I've put the defect formation energy and maximum shift of a host atom of 9 point defects in crystals that contain nitrogen into the table below. The figures come from r2SCAN calculations run in VASP.

| crystal | crystal structure | defect | defect formation energy (eV) | max. shift of a host atom (Å) |
|---|---|---|---|---|
| TaNbCN | P3m1 | O interstitial, cell of 37 atoms | -0.1 | 0.152 |
| TiNb2MoN4 | P3m1 | Mo-on-Nb antisite (site 2 of 2), cell of 32 atoms | 1.2 | 0.018 |
| HfTi2N3 | P-3m1 | Hf vacancy, cell of 23 atoms | 2.4 | 0.107 |
| ZrTiN2 | Amm2 | Ti vacancy (site 1 of 3), cell of 23 atoms | 2.4 | 0.138 |
| Hf2Ti2CN3 | R3m | N interstitial, cell of 33 atoms | 2.9 | 0.256 |
| Sr6BiSbN2 | Fm-3m | Kr interstitial, cell of 31 atoms | 4.6 | 0.613 |
| Si3N4 | P6_3/m | Si vacancy, cell of 41 atoms | 9.0 | 0.210 |
| HfSi2Ge2SnN8 | P1 | Si vacancy (site 2 of 2), cell of 27 atoms | 9.1 | 0.421 |
| Zn4Si3GeN8 | P1 | Si vacancy (site 2 of 3), cell of 31 atoms | 10.9 | 0.334 |

The Kr interstitial in Sr6BiSbN2 has the largest maximum shift of a host atom in the table, at 0.613 Å, and the Mo-on-Nb antisite in TiNb2MoN4 the smallest, at 0.018 Å. Broadly, the higher the defect formation energy, the larger the maximum shift of a host atom, though the rule is not strict. There are exceptions, such as the Hf vacancy in HfTi2N3 compared with the O interstitial in TaNbCN. The defect formation energy is higher for the Hf vacancy in HfTi2N3, at 2.4 eV rather than -0.1 eV, and yet the maximum shift of a host atom is smaller, at 0.107 Å rather than 0.152 Å. The 4 crystals that contain titanium have a mean maximum shift of a host atom of 0.130 Å, compared with 0.346 Å for the rest. The defects are all neutral, and their energies refer to atoms exchanged with the pure elements.